Calculated elastic constant C11 and bulk modulus of crystals that contain cadmium

Calculated with PBEsol in the unnamed code, the elastic constant C11 and bulk modulus of 9 crystals that contain cadmium are summarized in the following table.

| crystal | structure | C11 (GPa) | bulk modulus (GPa) |
|---|---|---|---|
| Mg3Cd | Cu3Au type | 57 | 43 |
| CdAg2SnTe4 | I-42m | 55 | 45 |
| Mg2Cd2TeSe3 | R3m | 70 | 46 |
| ZnCd4Te3Se2 | R3m | 71 | 46 |
| SrCdSi | P-6m2 | 113 | 48 |
| CdSn4Te5 | I4 | 105 | 48 |
| CdSnAsP | R3m | 96 | 56 |
| MgCdSn2P4 | I-4 | 87 | 63 |
| ZnCdO2 | P3m1 | 144 | 117 |

Among the crystals listed, the highest bulk modulus is found for ZnCdO2, at 117 GPa, while Mg3Cd has the lowest, at 43 GPa. Crystals with a higher bulk modulus tend to have a higher elastic constant C11 as well. For MgCdSn2P4 and SrCdSi, the trend does not hold: the bulk modulus is 63 GPa for MgCdSn2P4 and 48 GPa for SrCdSi, whereas the elastic constant C11 is 87 GPa and 113 GPa, respectively, so the elastic constant C11 of MgCdSn2P4 is lower.

Calculations of this kind do not show whether all of these crystals can be made, and some of them exist only on paper.